All 12 films that contain germanium in the table were run through VASP 6.6.1 with SCAN to obtain their electron affinity, ionisation energy and band gap. Structures were relaxed beforehand with PBE.

| crystal | crystal structure | film | electron affinity (eV) | ionisation energy (eV) | band gap (eV) |
|---|---|---|---|---|---|
| Ga2Ge2O7(001) | C2/c | 13.9 Å | 4.62 | 7.756 | 3.132 |
| GeO2(001) | P4_2/mnm | 7.3 Å | 6.68 | 7.508 | 0.826 |
| Ge3N4(0001) | P6_3/m | 7.8 Å | 5.29 | 6.209 | 0.915 |
| MgGeP2(110) | I-42d | 8.2 Å | 4.45 | 5.646 | 1.195 |
| Si5Ge(100) | Imm2 | 7.8 Å, H-capped | 3.46 | 4.928 | 1.464 |
| GeTe(11-20) | R3m | 16.9 Å | 4.21 | 4.898 | 0.686 |
| Sc2GeTe4(100) | I-4m2 | 8.9 Å | 4.20 | 4.856 | 0.657 |
| SiGe(110) | zinc blende | 7.9 Å, H-capped | 3.29 | 4.826 | 1.535 |
| SiGe2C3(010) | Cm | 9.6 Å | 4.58 | 4.785 | 0.204 |
| GeSnN2(010) | Ima2 | 11.7 Å | 3.84 | 4.626 | 0.787 |
| Ge2PbTe3(11-20) | – | 13 Å, Pb at the surface | 3.70 | 4.199 | 0.497 |
| Hf2Ge3O10(001) | – | 7 Å, Hf at the surface | 2.24 | 4.114 | 1.873 |

GeO2(001) has the largest electron affinity of the set, 6.68 eV, while the smallest electron affinity is that of Hf2Ge3O10(001), 2.24 eV. Sorting by electron affinity roughly sorts by ionisation energy as well, with a larger electron affinity usually meaning a higher ionisation energy.

An exception is SiGe2C3(010) against Si5Ge(100). Its electron affinity is larger (4.58 eV against 3.46 eV), yet its ionisation energy is lower (4.785 eV against 4.928 eV). With almost equal electron affinity, 4.62 eV for Ga2Ge2O7(001) and 4.58 eV for SiGe2C3(010), the two still end up far apart in ionisation energy, at 7.756 eV and 4.785 eV.